### Calculated minimum optical phonon frequency, bulk modulus and elastic constant C11 of crystals of three elements

The table lists the calculated minimum optical phonon frequency, bulk modulus and elastic constant C11 of 13 crystals of three elements, obtained at the MACE-MPA-0+D3(BJ) level with MACE 0.3.16.

| crystal | structure | min. optical phonon at Γ (cm⁻¹) | bulk modulus (GPa) | C11 (GPa) |
|---|---|---|---|---|
| ScAl3O6 | R3 | 231 | 212 | 406.2 |
| YAl3O6 | R-3 | 150 | 172 | 367.5 |
| ScInO3 | R32 | 152 | 166 | 278.0 |
| SiCO4 | F-43m | -209 | 186 | 239.1 |
| CdSnO3 | R32 | 80 | 147 | 236.7 |
| ScInO3 | P3m1 | 65 | 73 | 225.0 |
| TiSnS4 | P3m1 | 32 | 46 | 139.7 |
| Si3As2O9 | P6_3/m | 64 | 36 | 110.9 |
| Ga8Se5S3 | P3m1 | 15 | 38 | 100.8 |
| Zn2TeSe | P3m1 | 42 | 54 | 84.5 |
| Al2CdTe4 | spinel | 40 | 53 | 63.0 |
| In4Sb3P | P-43m | 39 | 48 | 61.0 |
| TlPbI3 | cubic perovskite | -35 | 21 | 48.7 |

The bulk modulus and the elastic constant C11 tended to go up together in this table. Not every pair followed this tendency. Zn2TeSe had the higher bulk modulus (54 GPa against 46 GPa for TiSnS4), yet its elastic constant C11 was lower: 84.5 GPa against 139.7 GPa. The bulk modulus ranged from 21 GPa for TlPbI3 to 212 GPa for ScAl3O6. Where the table listed a negative phonon frequency, it was recording an imaginary one. Any imaginary frequency meant that the structure, as arranged here, was not stable.